Table of distance to the site's neighbours and maximum gap near the Fermi level for sulfur-doped crystals

Using Quantum ESPRESSO 7.5 at the PBEsol level, the distance to the site's neighbours and maximum gap near the Fermi level were obtained for 13 sulfur-doped crystals. They are listed below.

```
crystal   crystal structure                                                              defect  mean distance to neighbours (Å)  max. gap near the Fermi level (eV)
RbCl                   Cmmm  S-doped, −1.2% biaxial strain in the (110) plane, cell of 32 atoms                            3.380                               3.597
BP              zinc blende                                           S-doped, cell of 54 atoms                            1.975                               1.054
NaCl              rock salt                                           S-doped, cell of 54 atoms                            2.842                               3.868
Si2GeN4              P2_1/m                                           S-doped, cell of 28 atoms                            2.200                               2.899
Si3Ge3N8                 R3                                           S-doped, cell of 28 atoms                            2.195                               2.012
PbF2               fluorite                                           S-doped, cell of 24 atoms                            2.697                               3.082
RbF               rock salt                                           S-doped, cell of 32 atoms                            3.058                               3.907
ZnSiN2                 P3m1                                           S-doped, cell of 36 atoms                            2.082                               0.614
Li3NbO4               I-43m                                           S-doped, cell of 32 atoms                            2.392                               3.111
Ga3As2P                Pmm2                                           S-doped, cell of 24 atoms                            2.463                               0.485
GeO2               I4_1/amd                                           S-doped, cell of 30 atoms                            2.219                               1.450
Cu4BrCl3               P3m1                                           S-doped, cell of 32 atoms                            2.155                               0.575
Hf3Ge3N8                 R3                                           S-doped, cell of 28 atoms                            2.413                               1.417
```

- The largest distance to the site's neighbours belongs to S-doped RbCl (3.380 Å) and the smallest to S-doped BP (1.975 Å).
- The distance to the site's neighbours and the maximum gap near the Fermi level tend to rise together.
- S-doped Ga3As2P and S-doped Si3Ge3N8 go against this: S-doped Ga3As2P has the larger distance to the site's neighbours (2.463 Å against 2.195 Å), yet its maximum gap near the Fermi level is smaller (0.485 eV against 2.012 eV).
- S-doped Si2GeN4 (2.200 Å) and S-doped GeO2 (2.219 Å) are close in distance to the site's neighbours. Their maximum gaps near the Fermi level, 2.899 eV and 1.450 eV, are not.